# Screening crystals that contain niobium by density and volume per atom

The table below lists the density and volume per atom of 11 crystals that contain niobium, calculated with PBE in the unnamed code. Mean atomic masses were not computed in this study but derived from the formulas.

```
crystal            density (g/cm³)  volume per atom (Å³)  mean atomic mass (u)
MgNb2O5 (Cmcm)                4.80                 12.53                  36.3
Nb2H3 (P4/mmm)                5.75                 10.90                  37.8
NbAl2 (P4/mmm)                3.80                 21.39                  49.0
K2Nb2O (I4/mmm)               2.93                 31.73                  56.0
Rb2NbTlF6 (Fm-3m)             4.40                 21.96                  58.2
Zr2NbC2 (P6/mmm)              4.98                 19.97                  59.9
Y3NbO2 (P4/mmm)               4.34                 25.00                  65.3
HfNbF3 (R-3m)                 8.05                 13.54                  65.7
NbRu3C (Pm-3m)               10.21                 13.28                  81.6
TaNbO (Pmmn)                  8.56                 18.75                  96.6
NbTe (CsCl type)              9.11                 20.10                 110.3
```

The highest density in the table, 10.21 g/cm³, is found for NbRu3C. At the other end, K2Nb2O has the lowest density, 2.93 g/cm³. In this set, a higher mean atomic mass generally comes with a higher density, although the relation is not strict. Y3NbO2 goes against the trend when set beside Nb2H3. Its mean atomic mass is higher, 65.3 u against 37.8 u, while its density is lower, 4.34 g/cm³ against 5.75 g/cm³. Although its atoms are heavier, Y3NbO2 is the less dense of the two because they take up more room, 25.00 Å³ per atom against 10.90 Å³ for Nb2H3. K2Nb2O and MgNb2O5 also go against the tendency: K2Nb2O has the higher mean atomic mass (56.0 u against 36.3 u), yet its density is lower than that of MgNb2O5 (2.93 g/cm³ against 4.80 g/cm³). The lower density of K2Nb2O despite its heavier atoms comes from the room they occupy. Each atom takes up 31.73 Å³, compared with 12.53 Å³ in MgNb2O5. Compare Y3NbO2 (mean atomic mass 65.3 u, density 4.34 g/cm³) with HfNbF3 (mean atomic mass 65.7 u, density 8.05 g/cm³). The mean atomic mass nearly agrees, while the density does not.